## Crystals that contain phosphorus: minimum direct gaps

Calculations with LDA in Quantum ESPRESSO gave minimum direct gaps for 15 crystals that contain phosphorus. The results are listed below. The structures used here come from a relaxation with r2SCAN. That step came first. The mean atomic mass comes from the formula, not from the calculations.

\begin{tabular}{lrrr}
\hline
crystal & structure & mean atomic mass (u) & minimum direct gap (eV) \\
\hline
In6AsP5 & Cm & 76.6 & 0.1 \\
Ga5As4P & Imm2 & 67.9 & 0.5 \\
AlInAsP & P3m1 & 61.9 & 1.0 \\
AlGa5As2P4 & Cm & 54.1 & 1.1 \\
Ga6AsP5 & Cm & 54.0 & 1.3 \\
ZnGeP2 & I-42d & 50.0 & 1.2 \\
Al5Sb2P3 & R3m & 47.1 & 0.5 \\
Al4As3P & R3m & 45.5 & 1.9 \\
B3As2P & Imm2 & 35.5 & 1.8 \\
Al6AsP5 & Cm & 32.6 & 1.7 \\
AlP & zinc blende & 29.0 & 3.0 \\
CaLiP & P-62m & 26.0 & 1.3 \\
B6AsP5 & Cm & 24.6 & 1.2 \\
Na2PHO4 & P2\_1 & 17.7 & 4.9 \\
Li6AsPO8 & P23 & 17.2 & 4.6 \\
\hline
\end{tabular}

The minimum direct gap is largest for Na2PHO4 (4.9 eV) and smallest for In6AsP5 (0.1 eV). Crystals with a higher mean atomic mass mostly have a smaller minimum direct gap. Al4As3P and B6AsP5 break the trend. The mean atomic mass is higher for Al4As3P (45.5 u) than for B6AsP5 (24.6 u). The minimum direct gap is larger for Al4As3P (1.9 eV) than for B6AsP5 (1.2 eV). The series B6AsP5 1.2 eV, Al6AsP5 1.7 eV, Ga6AsP5 1.3 eV, In6AsP5 0.1 eV replaces one element by the next one down its group. The minimum direct gap neither rises nor falls all the way.